### Lattice parameter a, Debye temperature and maximum zone-centre phonon frequency without LO shift of crystals of the Cu3Au type

The table below lists the lattice parameter a, Debye temperature and maximum zone-centre phonon frequency without LO shift of 14 crystals of the Cu3Au type. All values were calculated with PBE in CP2K 2026.2.

```json
[
  {"crystal": "Ni3Ge", "a (Å)": 3.5947, "elastic Debye temperature (K)": 450.17, "max. phonon at Γ, no LO shift (cm⁻¹)": 289},
  {"crystal": "NiMo3", "a (Å)": 3.8795, "elastic Debye temperature (K)": 376.94, "max. phonon at Γ, no LO shift (cm⁻¹)": 256},
  {"crystal": "NbCo3", "a (Å)": 3.6411, "elastic Debye temperature (K)": 550.79, "max. phonon at Γ, no LO shift (cm⁻¹)": 249},
  {"crystal": "Pd3Ir", "a (Å)": 3.9233, "elastic Debye temperature (K)": 332.79, "max. phonon at Γ, no LO shift (cm⁻¹)": 224},
  {"crystal": "PtMo3", "a (Å)": 3.9780, "elastic Debye temperature (K)": 399.77, "max. phonon at Γ, no LO shift (cm⁻¹)": 221},
  {"crystal": "Pd3Ru", "a (Å)": 3.9140, "elastic Debye temperature (K)": 366.96, "max. phonon at Γ, no LO shift (cm⁻¹)": 219},
  {"crystal": "NbRh3", "a (Å)": 3.9011, "elastic Debye temperature (K)": 492.60, "max. phonon at Γ, no LO shift (cm⁻¹)": 210},
  {"crystal": "TaRu3", "a (Å)": 3.8931, "elastic Debye temperature (K)": 418.14, "max. phonon at Γ, no LO shift (cm⁻¹)": 198},
  {"crystal": "Zn3Au", "a (Å)": 3.9590, "elastic Debye temperature (K)": 151.88, "max. phonon at Γ, no LO shift (cm⁻¹)": 191},
  {"crystal": "RhRu3", "a (Å)": 3.8260, "elastic Debye temperature (K)": 553.53, "max. phonon at Γ, no LO shift (cm⁻¹)": 175},
  {"crystal": "Pt3Sn", "a (Å)": 4.0732, "elastic Debye temperature (K)": 244.04, "max. phonon at Γ, no LO shift (cm⁻¹)": 165},
  {"crystal": "YZr3", "a (Å)": 4.6354, "elastic Debye temperature (K)": 236.74, "max. phonon at Γ, no LO shift (cm⁻¹)": 161},
  {"crystal": "TaHg3", "a (Å)": 4.3426, "elastic Debye temperature (K)": 192.93, "max. phonon at Γ, no LO shift (cm⁻¹)": 124},
  {"crystal": "InCd3", "a (Å)": 4.5990, "elastic Debye temperature (K)": 83.37, "max. phonon at Γ, no LO shift (cm⁻¹)": 109}
]
```

The maximum zone-centre phonon frequency without LO shift ranges from 109 cm⁻¹ for InCd3 to 289 cm⁻¹ for Ni3Ge. The lattice parameter a and the maximum zone-centre phonon frequency without LO shift tend to move in opposite directions. Pd3Ir and RhRu3 run against this tendency. Pd3Ir has the larger lattice parameter a (3.9233 Å against 3.8260 Å), yet its maximum zone-centre phonon frequency without LO shift is higher (224 cm⁻¹ against 175 cm⁻¹).